### The formation energy, mean nearest-neighbour distance and density of states near the Fermi level of crystals of four elements

For 10 crystals of four elements, the formation energy, mean nearest-neighbour distance and density of states near the Fermi level were calculated with PBEsol in VASP, and the results are collected in the following table. The mean atomic mass is included for comparison. It is obtained from the formula rather than from the calculations.

```
crystal,structure,formation energy (eV/atom),mean nearest-neighbour distance (Å),mean atomic mass (u),DOS within 0.2 eV of the Fermi level (states/eV per atom)
ScTaCd2As2,F222,-0.11,2.78,100.09,0.763
ScTaInAs,Pmmn,-0.29,2.62,103.91,0.511
PtGeTeS,R3m,-0.10,2.61,106.84,0.504
CoPd5Si2Ge,Amm2,-0.60,2.38,79.98,0.451
NbAlWC,P-6m2,-0.33,2.30,78.93,0.387
BaPd2SeC,P4mm,-0.19,2.46,88.23,0.363
Ba2NbVO6,P4/mmm,-2.91,2.15,51.45,0.289
PtIr3Si3Ge,Pm,-0.67,2.42,116.08,0.254
Zr2HfCN2,I4mm,-1.67,2.27,66.83,0.247
La2YTiO6,P3m1,-3.26,2.23,51.06,0.240
```

The values of the mean nearest-neighbour distance extend from 2.15 Å, obtained for Ba2NbVO6, up to 2.78 Å, obtained for ScTaCd2As2. Crystals with a higher formation energy tend to have a larger mean nearest-neighbour distance as well. Comparison of NbAlWC with PtIr3Si3Ge shows a departure from this pattern. The formation energy of NbAlWC is higher (-0.33 eV/atom compared with -0.67 eV/atom), whereas its mean nearest-neighbour distance is smaller (2.30 Å compared with 2.42 Å).